Here we look at 8 crystals of space group I422. For each one, the table gives the Debye temperature, Poisson's ratio and volume per atom as calculated with PBEsol using VASP 6.6.1.

| crystal | elastic Debye temperature (K) | Poisson's ratio | volume per atom (Å³) |
|---|---|---|---|
| Ta4NiPt | 321.28 | 0.3215 | 16.28 |
| NaAgAu2F8 | 216.24 | 0.3297 | 14.24 |
| SrAl2Te4 | 196.64 | 0.2449 | 32.01 |
| KNaAl2Te4 | 187.49 | 0.2568 | 29.64 |
| BaAl2Te4 | 183.85 | 0.2441 | 33.98 |
| Al2PbTe4 | 176.03 | 0.2836 | 30.97 |
| NaGa2TlTe4 | 170.06 | 0.2584 | 28.48 |
| InTlAg2I4 | 121.90 | 0.3286 | 31.59 |

As a general pattern, the Poisson's ratio tends to be lower where the volume per atom is larger. Some crystals may not follow it. Looking closely, InTlAg2I4 and NaGa2TlTe4 do not fit the pattern. The volume per atom is 31.59 Å³ for InTlAg2I4 and 28.48 Å³ for NaGa2TlTe4, while the Poisson's ratio is 0.3286 for InTlAg2I4 and 0.2584 for NaGa2TlTe4, so the Poisson's ratio of InTlAg2I4 is higher.